A table of maximum zone-centre phonon frequency without LO shift, formation energy and elastic constant C33 for crystals that contain indium

In the following table, 13 crystals that contain indium are compared by their maximum zone-centre phonon frequency without LO shift, formation energy and elastic constant C33, each value calculated with MACE-MPA-0 in MACE.

| crystal | max. phonon at Γ, no LO shift (cm⁻¹) | formation energy (eV/atom) | C33 (GPa) |
|---|---|---|---|
| GaIn4Sb5 (I-4m2) | 186.3 | -0.12 | 58 |
| Mg2InAgS4 (I-42m) | 312.8 | -0.93 | 66 |
| Sc2GaInSe6 (P-6m2) | 251.5 | -0.94 | 70 |
| Li4InAg2Bi (R3m) | 296.7 | -0.33 | 76 |
| AlIn2AsP2 (I-4m2) | 378.2 | -0.34 | 100 |
| In7As2P5 (R3m) | 325.1 | -0.23 | 113 |
| Al3InSbAs3 (R3m) | 339.9 | -0.32 | 113 |
| In6AsP5 (P3m1) | 325.4 | -0.23 | 116 |
| MgIn2SnO6 (P-6m2) | 618.3 | -1.81 | 167 |
| Mg3GaInO6 (R3m) | 607.3 | -2.38 | 213 |
| La2GaInNi8 (P-6m2) | 292.8 | -0.33 | 226 |
| AlInO3 (R3c) | 649.8 | -2.39 | 232 |
| GaIn4N5 (R-3m) | 507.8 | 0.22 | 331 |

On the whole, a higher elastic constant C33 goes with a higher maximum zone-centre phonon frequency without LO shift in this table. Compared with AlIn2AsP2, La2GaInNi8 has the higher elastic constant C33 (226 GPa against 100 GPa). Even so, its maximum zone-centre phonon frequency without LO shift is lower: 292.8 cm⁻¹ against 378.2 cm⁻¹. With 649.8 cm⁻¹, AlInO3 shows the highest maximum zone-centre phonon frequency without LO shift of the set, whereas GaIn4Sb5, at 186.3 cm⁻¹, shows the lowest maximum zone-centre phonon frequency without LO shift. Averaged over the 3 crystals that contain oxygen, the maximum zone-centre phonon frequency without LO shift is 625.1 cm⁻¹. For the remaining crystals the mean is 321.6 cm⁻¹.